### Point defects in crystals that contain magnesium: outward shift of the neighbours and maximum shift of a host atom

Listed below are 9 point defects in crystals that contain magnesium together with their outward shift of the neighbours and maximum shift of a host atom. These values were obtained from calculations with PET-OMat-S performed in UPET 0.3.1.

\begin{tabular}{lrrrr}
\hline
crystal & crystal structure & defect & mean outward shift of neighbours (Å) & max. shift of a host atom (Å) \\
\hline
LiMgVO4 & Cmcm & Mg-on-V antisite, cell of 28 atoms & 0.20 & 0.26 \\
LaMgGa & P-62m & La-on-Ga antisite (next to 6 La and 3 Mg), cell of 27 atoms & 0.11 & 0.19 \\
MgCl2 & P4\_2/mnm & Mg vacancy, −1\% biaxial strain in the (001) plane, cell of 23 atoms & 0.07 & 0.11 \\
MgGeO3 & Cmcm & Mg vacancy, cell of 29 atoms & 0.06 & 0.19 \\
Mg5ZnS6 & C2/m & Mg vacancy (site 2 of 3), cell of 23 atoms & 0.06 & 0.09 \\
Mg6ZnO7 & C2/m & Zn-on-Mg antisite (site 2 of 3), cell of 42 atoms & 0.03 & 0.03 \\
Mg5ZnO6 & C2/m & Zn-on-Mg antisite (site 1 of 3), cell of 24 atoms & 0.03 & 0.03 \\
LaMg2 & cubic Laves & La vacancy, cell of 23 atoms & 0.01 & 0.11 \\
MgSnN2 & R3m & Mg-on-Sn antisite, cell of 64 atoms & 0.01 & 0.08 \\
\hline
\end{tabular}

A mean maximum shift of a host atom of 0.05 Å was found for the 3 crystals that contain zinc, and one of 0.16 Å for the rest. In most cases, a larger maximum shift of a host atom was accompanied by a larger outward shift of the neighbours. A comparison of the La vacancy in LaMg2 and the Zn-on-Mg antisite in Mg6ZnO7 gave a contrary result: the La vacancy in LaMg2 had a larger maximum shift of a host atom (0.11 Å, against 0.03 Å for the Zn-on-Mg antisite in Mg6ZnO7), but its outward shift of the neighbours was smaller (0.01 Å, against 0.03 Å).